This table summarizes density, volume per atom and formation energy of 9 crystals that contain gallium, as computed at the PET-OMat-S level with UPET. The mean atomic mass is not a calculated result but follows from the formula.

| crystal | structure | density (g/cm³) | volume per atom (Å³) | formation energy (eV/atom) | mean atomic mass (u) |
|---|---|---|---|---|---|
| GaIn5Sb6 | C2/m | 6.733 | 28.2 | 0.0477 | 114.53 |
| Ga3In2TlSb6 | Pmm2 | 5.655 | 33.6 | -0.0697 | 114.48 |
| Ga6Sb3As2P | P31m | 5.058 | 26.4 | -0.2004 | 80.37 |
| SrZn3Ga | I4mm | 5.620 | 20.9 | -0.2867 | 70.70 |
| AlGa3SbAsP2 | Amm2 | 4.352 | 23.6 | -0.3392 | 61.85 |
| GaFe2N | P2_1 | 7.354 | 11.0 | 0.0823 | 48.85 |
| YAl2Ga4AsN8 | I-4m2 | 4.958 | 12.7 | -0.5577 | 38.05 |
| Li3Ga2 | R-3m | 3.519 | 15.1 | -0.3298 | 32.05 |
| Ga2InB3N6 | P3m1 | 5.465 | 9.4 | -0.2303 | 30.89 |

- We find the smallest volume per atom for Ga2InB3N6, 9.4 Å³, and the largest for Ga3In2TlSb6, 33.6 Å³.
- A larger volume per atom mostly goes with a higher mean atomic mass, though not in every case.
- Compared with GaFe2N, Li3Ga2 has a larger volume per atom (15.1 Å³ versus 11.0 Å³) and yet a lower mean atomic mass (32.05 u versus 48.85 u).
- On average, volume per atom is 27.9 Å³ for the 4 crystals that contain antimony and 13.8 Å³ for the rest.

Some of these crystals exist only on paper, and calculations of this type cannot tell whether all of them can be made.